## Net spin moments per atom of crystals that contain cobalt

Listed: net spin moments per atom of 12 crystals that contain cobalt, computed with r2SCAN in VASP. Prior to these calculations, all structures had been relaxed with PBE. The mean atomic mass is not a calculated result. It follows from the formula.

| crystal | structure | net moment per atom (μB) | mean atomic mass (u) |
|---|---|---|---|
| Fe3CoNi5Pd3 | Pmm2 | 1.4 | 69.93 |
| Co2Pd | CdI2 type | 1.4 | 74.76 |
| Al2CoNi | R3m | 0.5 | 42.90 |
| Co2Pd4SiGe2 | Pm | 0.2 | 79.65 |
| Al3Co | R-3m | 0.2 | 34.97 |
| Fe3Co2Pt | Cmmm | 2.2 | 80.08 |
| Fe2CoNi2 | Imm2 | 1.8 | 57.60 |
| MnAlCoSn | F-43m | 1.2 | 64.89 |
| CoPdPt | P3m1 | 0.9 | 120.14 |
| MnCoNi3Pd3 | Pmm2 | 1.2 | 76.15 |
| MnCoSb2As2 | Pm | 0.4 | 84.54 |
| FeCoB2 | Pmn2_1 | 0.3 | 34.10 |

- Co2Pd4SiGe2 and Fe3Co2Pt have nearly the same mean atomic mass (79.65 u and 80.08 u), but their net spin moment per atom differs clearly: 0.2 μB against 2.2 μB.
- The mean atomic mass and the net spin moment per atom vary independently of each other in this set, as far as can be seen.
- The 4 crystals that contain iron have a mean net spin moment per atom of 1.4 μB, the others a mean of 0.8 μB.